For 10 films with (010) faces, the electron affinity and surface energy were computed with PBEsol in VASP 6.6.1, and the results appear in the table.

```
crystal            crystal structure    film  electron affinity (eV)  surface energy (J/m²)
Zn5SeS4(010)                      Cm   3.8 Å                     3.3                  0.398
BaSbBr(010)                     Fdd2  12.8 Å                     3.3                  0.315
LiInSe2(010)                  Pna2_1   4.2 Å                     3.9                  0.381
AlInP2(010)                   Pmc2_1  13.8 Å                     4.0                  0.675
TaNbO5(010)                       Cm   3.8 Å                     4.0                  0.607
Si3GeC(010)                       Cm   3.5 Å                     4.3                  1.049
Al4AsP3(010)                      Cm   7.8 Å                     4.5                  0.920
TaVO5(010)                    P2_1/m   5.6 Å                     4.9                  0.566
AlGa4InAs2P4(010)                 Cm   5.9 Å                     5.1                  0.856
Al5SbAs3P(010)                    Cm   6.1 Å                     5.2                  0.826
```

Crystals with a higher surface energy mostly had a larger electron affinity as well. One exception was Si3GeC(010) compared with Al5SbAs3P(010). Its surface energy was higher, at 1.049 J/m² versus 0.826 J/m², but its electron affinity, at 4.3 eV, was smaller than the 5.2 eV of Al5SbAs3P(010). A similar departure appeared when AlInP2(010) was set beside TaVO5(010). Although the surface energy of AlInP2(010) was higher, at 0.675 J/m² to 0.566 J/m², its electron affinity was smaller, at 4.0 eV against 4.9 eV. Among the 3 crystals that contain arsenic, the electron affinity averaged 4.9 eV, against 4.0 eV among the rest.